## Computed lattice parameter a and density for crystals of space group P-4m2 that contain carbon

For 7 crystals of space group P-4m2 that contain carbon I calculated lattice parameter a and density with PBE+D3(BJ). The runs were done in CP2K, and the results are in the table. Mean atomic mass is fixed by composition and is listed for reference, not as a result.

| crystal | a (Å) | density (g/cm³) | mean atomic mass (u) |
|---|---|---|---|
| Si4GeC3 | 3.19 | 3.7 | 28 |
| Si2GeC | 3.42 | 3.9 | 35 |
| GeSn4C3 | 3.76 | 6.4 | 73 |
| GeSn2C | 3.95 | 6.0 | 81 |
| GeSnPbC | 4.05 | 7.1 | 103 |
| GePb4C3 | 3.89 | 8.8 | 117 |
| GePb2C | 4.08 | 8.3 | 125 |

There is a positive tendency between lattice parameter a and mean atomic mass. Where the lattice parameter a is larger, the mean atomic mass is mostly higher too. GeSn2C and GePb4C3 do not fit the tendency. The lattice parameter a of GeSn2C is larger (3.95 Å against 3.89 Å), while its mean atomic mass is lower (81 u against 117 u). The 3 crystals that contain lead have a mean lattice parameter a of 4.01 Å, the rest a mean of 3.58 Å.